Calculated minimum direct gaps of crystals of two elements

Using r2SCAN as implemented in Quantum ESPRESSO 7.5, the minimum direct gaps of 12 crystals of two elements were calculated. The results are shown below. The calculations start from structures that had been relaxed beforehand with PBE. Unlike the other columns, the mean atomic mass comes from the formula alone and not from the calculations.

| crystal | structure | minimum direct gap (eV) | mean atomic mass (u) |
|---|---|---|---|
| WO3 | P4/nmm | 0.57 | 58.0 |
| HfC | P6_3mc | 1.11 | 95.3 |
| ZrS2 | P4_2/nmc | 1.27 | 51.8 |
| YN | P6_3/mmc | 1.40 | 51.5 |
| ScN | P6_3/mmc | 1.60 | 29.5 |
| ZnS | P6_3mc | 2.52 | 48.7 |
| MgO | P6_3/mmc | 3.86 | 20.2 |
| La2O3 | P-3m1 | 4.40 | 65.2 |
| ZrO2 | P4_2/nmc | 4.72 | 41.1 |
| HfO2 | I4_1/amd | 4.83 | 70.2 |
| BaCl2 | fluorite | 6.09 | 69.4 |
| SiO2 | P3_121 | 6.53 | 20.0 |

The mean atomic mass does not follow the minimum direct gap in any clear way here. For the 6 crystals in the table that contain oxygen, the mean minimum direct gap comes to 4.15 eV. The remaining crystals have a mean of 2.33 eV.